Calculations with r2SCAN, carried out in the unnamed plane-wave code, yielded the formation energy, density and volume per atom of the 7 crystals that contain copper shown in the table.

```
crystal,formation energy (eV/atom),density (g/cm³),volume per atom (Å³)
Ga2CuAgTe2Se2 (C2),-0.423,5.76,26.07
CuAg11Sn4 (Fmm2),0.037,9.70,18.45
Ni3Cu3Se5S (P3m1),-0.188,6.10,17.99
CuAu7 (Fm-3m),0.004,17.71,16.90
ThCu2Si2 (P4/nmm),-0.559,8.32,16.57
CuIr (P4/mmm),0.273,16.27,13.06
MgCuO2 (Amm2),-1.757,4.61,10.79
```

The volume per atom ranges from 10.79 Å³ for MgCuO2 to 26.07 Å³ for Ga2CuAgTe2Se2. No clear relation between the volume per atom and the formation energy is apparent in this table.